For 6 crystals with the half-Heusler structure, density, mean nearest-neighbour distance and band gap were computed. The method was PBEsol+SOC, and the program was VASP 6.6.1. The table shows the results.

```
crystal  density (g/cm³)  mean nearest-neighbour distance (Å)  band gap (eV)
ScNiSb               6.8                               2.6139           0.23
ScPdSb               7.3                               2.7254           0.23
MgAuSn               8.6                               2.7721           0.00
ScAuSn               9.1                               2.7764           0.00
ScPtSb               9.6                               2.7323           0.52
LuAuSn              11.6                               2.8353           0.00
```

Sorted by density, the crystals show a mostly rising mean nearest-neighbour distance. A crystal with a higher density usually has a larger mean nearest-neighbour distance. ScPtSb and MgAuSn break the trend. The density is higher for ScPtSb (9.6 g/cm³) than for MgAuSn (8.6 g/cm³). The mean nearest-neighbour distance is smaller for ScPtSb (2.7323 Å) than for MgAuSn (2.7721 Å). In the series ScNiSb 2.6139 Å, ScPdSb 2.7254 Å, ScPtSb 2.7323 Å, one element changes down its group. The mean nearest-neighbour distance rises at every step. LuAuSn has the largest mean nearest-neighbour distance in the table, 2.8353 Å. The smallest mean nearest-neighbour distance belongs to ScNiSb, with 2.6139 Å.